### Calculated values of mean nearest-neighbour distance and layer spacing for sheets that contain molybdenum

Using UPET, PET-OMAD-S+D3(BJ) calculations were carried out for 12 sheets that contain molybdenum. The table holds their calculated mean nearest-neighbour distance and layer spacing.

```
crystal        form  mean nearest-neighbour distance (Å)  layer spacing (Å)
MoS2       2 layers                                 2.38               5.85
WMo2S6     4 layers                                 2.38               5.82
Mo3SeS5    2 layers                                 2.39               5.88
W2Mo2SeS7  2 layers                                 2.39               5.90
Mo2SeS3    2 layers                                 2.40               5.93
Mo3Se2S4   2 layers                                 2.41               5.95
Mo2TeS3    2 layers                                 2.43               6.21
WMo2Se4S2  2 layers                                 2.45               6.09
WMoSe4     3 layers                                 2.51               6.22
WMoTeSe3   2 layers                                 2.54               6.42
Mo5Te3Se7  2 layers                                 2.54               6.40
MoTeSe     5 layers                                 2.57               6.40
```

A larger layer spacing tended to go with a larger mean nearest-neighbour distance. Against this, WMoTeSe3 had a larger layer spacing than MoTeSe (6.42 Å and 6.40 Å), while its mean nearest-neighbour distance was smaller (2.54 Å and 2.57 Å).